Calculated maximum atomic spin moment and substitution energy for manganese-doped crystals

This section looks at 20 manganese-doped crystals. For each of them, the maximum atomic spin moment and substitution energy were calculated with PBE, using VASP.

```
crystal    crystal structure                                                                defect  max. spin moment of an atom (μB)  substitution energy (eV)
Ge5Sn                   P3m1                                            Mn-doped, cell of 24 atoms                             3.379                     1.120
HfTiSi2               P2_1/m                                            Mn-doped, cell of 32 atoms                             2.844                     1.915
HfC                rock salt                                            Mn-doped, cell of 32 atoms                             2.629                     3.665
FePd                    R-3m                                            Mn-doped, cell of 32 atoms                             3.683                    -0.017
Fe7Co                  Im-3m                                            Mn-doped, cell of 32 atoms                             2.416                     0.521
Hf2Ti2C3N               R-3m                                            Mn-doped, cell of 32 atoms                             2.174                     2.823
Ni3Pt2                  C2/m                                            Mn-doped, cell of 30 atoms                             3.484                    -0.638
MoSi2                   Fmmm  Mn-doped, +0.75% biaxial strain in the (110) plane, cell of 27 atoms                             0.691                     1.018
CoPtSi2               Pmc2_1                                            Mn-doped, cell of 32 atoms                             1.050                     0.587
FeCo2Ge              Heusler                                            Mn-doped, cell of 32 atoms                             2.866                    -0.031
Ga2NiS4                    –                                     Mn-doped, sheet, cell of 28 atoms                             4.124                     0.426
CuS2                    Pa-3                                            Mn-doped, cell of 24 atoms                             2.313                    -1.100
NbCrW2P2                P4mm                                            Mn-doped, cell of 24 atoms                             1.236                     0.934
FeCo3B2                 Fmm2                                            Mn-doped, cell of 36 atoms                             2.446                    -0.194
Ti2CN                   R-3m                                            Mn-doped, cell of 28 atoms                             1.708                     3.014
CrTe               rock salt                                            Mn-doped, cell of 32 atoms                             4.207                    -0.156
Co9S8                  Fm-3m                                            Mn-doped, cell of 34 atoms                             1.620                     0.174
ScBiO3                   R3c                                            Mn-doped, cell of 30 atoms                             3.586                     4.942
FeNi3                 I4/mmm                                            Mn-doped, cell of 32 atoms                             3.224                    -0.041
WMoN2               P6_3/mmc                                            Mn-doped, cell of 32 atoms                             2.841                    -0.455
```

Mn-doped CrTe has the largest maximum atomic spin moment in the table (4.207 μB), while the smallest maximum atomic spin moment belongs to Mn-doped MoSi2 (0.691 μB). The maximum atomic spin moment and the substitution energy do not seem to be related in any clear way for these crystals. Taking only the 3 crystals that contain silicon, the mean maximum atomic spin moment comes out as 1.528 μB, compared with 2.820 μB for the remaining ones.